**Calculated surface energy, work function and mean nearest-neighbour distance of films that contain mercury**

Here 7 films that contain mercury are set out with their surface energy, work function and mean nearest-neighbour distance. None of these figures is measured: each was computed with r2SCAN in the unnamed code.

```json
[
  {"crystal": "KHg2(100)", "crystal structure": "Imma", "film": "10.2 Å", "surface energy (J/m²)": 0.31, "work function (eV)": 2.918, "mean nearest-neighbour distance (Å)": 3.2344},
  {"crystal": "ThHg2(11-20)", "crystal structure": "P6_3/mmc", "film": "4.8 Å", "surface energy (J/m²)": 1.00, "work function (eV)": 3.997, "mean nearest-neighbour distance (Å)": 3.2147},
  {"crystal": "Y4InAgHg2(11-20)", "crystal structure": "R-3m", "film": "5.2 Å", "surface energy (J/m²)": 1.02, "work function (eV)": 3.522, "mean nearest-neighbour distance (Å)": 3.0385},
  {"crystal": "Au9HgSn2(100)", "crystal structure": "C2", "film": "4.4 Å", "surface energy (J/m²)": 0.74, "work function (eV)": 4.697, "mean nearest-neighbour distance (Å)": 2.7073},
  {"crystal": "MgHgS2(110)", "crystal structure": "P4/mmm", "film": "10.9 Å", "surface energy (J/m²)": 0.33, "work function (eV)": 5.021, "mean nearest-neighbour distance (Å)": 2.6229},
  {"crystal": "TiCo2Hg(110)", "crystal structure": "Heusler", "film": "6.4 Å", "surface energy (J/m²)": 1.83, "work function (eV)": 4.580, "mean nearest-neighbour distance (Å)": 2.4455},
  {"crystal": "Cd5HgO6(010)", "crystal structure": "C2/m", "film": "5.0 Å", "surface energy (J/m²)": 1.56, "work function (eV)": 4.585, "mean nearest-neighbour distance (Å)": 2.2891}
]
```

The work function and the mean nearest-neighbour distance broadly move in opposite directions: the crystals with a larger work function are, for the most part, those with a smaller mean nearest-neighbour distance. Compare Au9HgSn2(100) with TiCo2Hg(110). The work function of Au9HgSn2(100) is larger (4.697 eV against 4.580 eV), while its mean nearest-neighbour distance is larger (2.7073 Å against 2.4455 Å). Of all the crystals listed, MgHgS2(110) has the largest work function (5.021 eV) and KHg2(100) the smallest (2.918 eV).